Using HSE06 in VASP 6.6.1, we calculated the band gaps of 11 crystals that contain germanium, and the results are collected in the table below. The crystal structures had already been relaxed with r2SCAN before these calculations were made. The mean atomic mass needs no calculation of this kind, as it follows from the formula alone.

| crystal | structure | band gap (eV) | mean atomic mass (u) |
|---|---|---|---|
| Mg3Si2GeN6 | P31m | 2.28 | 23.81 |
| MgGeN2 | R-3m | 3.75 | 31.24 |
| Si7Ge | Amm2 | 1.09 | 33.65 |
| Si3Ge | P2_1/m | 0.88 | 39.22 |
| Mg2Ge | antifluorite | 0.53 | 40.41 |
| ZrHfGe2O8 | P422 | 5.46 | 45.25 |
| Cu4SiGeS6 | P1 | 1.63 | 45.60 |
| SrGe2 | CdI2 type | 0.00 | 77.63 |
| Cu4Hg2GePbSe2S6 | Cm | 0.30 | 80.34 |
| Ge3Sn | Fm-3m | 0.00 | 84.15 |
| CdAu2GeTe4 | Pmm2 | 0.00 | 136.17 |

- Although ZrHfGe2O8 and Cu4SiGeS6 barely differ in mean atomic mass (45.25 u and 45.60 u), their band gap is clearly different (5.46 eV and 1.63 eV).
- Where the mean atomic mass is higher, the band gap is usually smaller.
- The trend is not without exceptions. The mean atomic mass of ZrHfGe2O8 is higher than that of Si7Ge, 45.25 u compared with 33.65 u, but the band gap of ZrHfGe2O8 is larger: 5.46 eV against 1.09 eV.